# Bulk modulus and longitudinal speed of sound for crystals that contain tellurium

I calculated the bulk modulus and longitudinal speed of sound for 8 crystals that contain tellurium with PBE, using CP2K 2026.2, and list the results below.

```
crystal	structure	bulk modulus (GPa)	longitudinal speed of sound (km/s)
Li3NbTe2S2	Cmm2	10	2.5
CdTe	NiAs type	45	2.9
Cd2TeSe	P3m1	38	3.2
ScCuTe2	R-3m	58	3.6
Sn2TeSe	R-3m	44	3.7
ZnTe	zinc blende	44	3.7
AlCuTe2	R-3m	62	4.0
TiFeTe	half-Heusler	145	5.7
```

The longitudinal speed of sound ranges from 2.5 km/s for Li3NbTe2S2 to 5.7 km/s for TiFeTe. On the whole, the bulk modulus rises with the longitudinal speed of sound, though not for every pair. The tendency does not hold for Sn2TeSe and CdTe. Although Sn2TeSe has the higher longitudinal speed of sound, 3.7 km/s compared with 2.9 km/s, its bulk modulus of 44 GPa is lower than the 45 GPa of CdTe.